### Table of maximum atomic spin moment and gap between filled and empty levels for chromium-doped crystals

This table collects maximum atomic spin moment and gap between filled and empty levels for 8 chromium-doped crystals, all obtained from HSE06 calculations in the unnamed code. The geometries used here come from an earlier relaxation with r2SCAN.

| crystal | crystal structure | defect | max. spin moment of an atom (μB) | gap between filled and empty levels (eV) |
|---|---|---|---|---|
| BiFeO3 | R3c | Cr-doped, cell of 30 atoms | 4.095 | 3.0 |
| MgO | rock salt | Cr-doped, cell of 54 atoms | 3.347 | 2.9 |
| Ni2SiO4 | spinel | Cr-doped, cell of 28 atoms | 1.823 | 2.8 |
| SnO2 | P4_2/mnm | Cr-doped, cell of 24 atoms | 1.878 | 2.2 |
| CaV2O5 | Pmmn | Cr-doped, cell of 32 atoms | 1.670 | 2.2 |
| Cu2ZnSnS4 | I-42m | Cr-doped, cell of 40 atoms | 3.471 | 1.0 |
| CuSbS2 | Pnma | Cr-doped, cell of 32 atoms | 3.856 | 0.8 |
| NiMoO4 | P2/c | Cr-doped, cell of 24 atoms | 2.555 | 0.0 |

Of all entries, Cr-doped BiFeO3 has the largest gap between filled and empty levels (3.0 eV). The smallest belongs to Cr-doped NiMoO4 (0.0 eV). Sorting by maximum atomic spin moment gives no clear ordering of the gap between filled and empty levels.